## Crystals of three elements and their volume per atom and formation energy

The table below gives the volume per atom and formation energy of 18 crystals of three elements. All values come from PBEsol calculations carried out in the unnamed code.

| crystal | volume per atom (Å³) | formation energy (eV/atom) |
|---|---|---|
| Rb3Cr2Cl9 (P6_3/mmc) | 26.3 | -1.59 |
| CuAuSn (I4/mmm) | 17.7 | -0.12 |
| TaWO4 (Pmn2_1) | 11.3 | -2.28 |
| Pd4SiGe3 (P2_1/m) | 15.5 | -0.54 |
| Hf3Ni2Si3 (Cmcm) | 14.9 | -0.94 |
| InCuAu2 (P-6m2) | 17.0 | 0.03 |
| AlCuO2 (R3m) | 11.0 | -1.66 |
| B4PN3 (P-43m) | 7.3 | -0.63 |
| HfGe2N4 (R3m) | 11.2 | -0.48 |
| Al5RhW2 (P4/mmm) | 14.7 | -0.11 |
| NbMoAs4 (P2/c) | 17.2 | -0.44 |
| Na5In3O4 (Cm) | 20.7 | -0.91 |
| AlCd2Cu5 (I4/mmm) | 13.7 | -0.06 |
| MnCo5Ni2 (I4/mmm) | 10.5 | 0.02 |
| Ba2SrS3 (Immm) | 30.0 | -2.16 |
| InAgAu2 (I-4m2) | 17.8 | -0.14 |
| Mg5CdSe6 (Cm) | 26.5 | -1.11 |
| AlBSb2 (P3m1) | 23.2 | 0.33 |

For the formation energy, AlBSb2 marks the upper end of the table at 0.33 eV/atom, and TaWO4 marks the lower end at -2.28 eV/atom. We find no clear connection between the formation energy and the volume per atom of these crystals. A mean formation energy of -1.62 eV/atom characterizes the 3 crystals that contain oxygen, compared with -0.53 eV/atom for the others.